# Table of volume per atom, effective electron mass, formation energy and density for crystals of space group R3

Here the calculated volume per atom, effective electron mass, formation energy and density are shown for 7 crystals of space group R3. The values come from LDA calculations carried out in VASP.

```
crystal	volume per atom (Å³)	electron mass (mₑ)	formation energy (eV/atom)	density (g/cm³)
LaLuScAlO6	11.37	2.834	-3.794	7.037
NaLiTaVO6	10.24	2.347	-2.780	5.803
ScAl5N6	10.77	0.799	-1.744	3.391
ScAlBi2O6	11.90	0.565	-2.615	8.179
Al3InO6	9.26	0.385	-3.051	5.234
Al5GaN6	10.41	0.304	-1.586	3.837
Ag2SiTeO6	11.82	0.277	-1.497	6.569
```

Of the crystals in the table, Ag2SiTeO6 has the highest formation energy, at -1.497 eV/atom, and LaLuScAlO6 has the lowest, at -3.794 eV/atom. As a general tendency, the formation energy and the effective electron mass move in opposite directions: crystals whose formation energy is higher usually have a smaller effective electron mass. Al3InO6 and ScAl5N6 are one counterexample. The formation energy of ScAl5N6 (-1.744 eV/atom) is higher than that of Al3InO6 (-3.051 eV/atom), but the effective electron mass of ScAl5N6 (0.799 mₑ) is larger than that of Al3InO6 (0.385 mₑ).

Not every crystal considered here is necessarily one that can be made, and calculations like these do not settle the question. Some exist only on paper.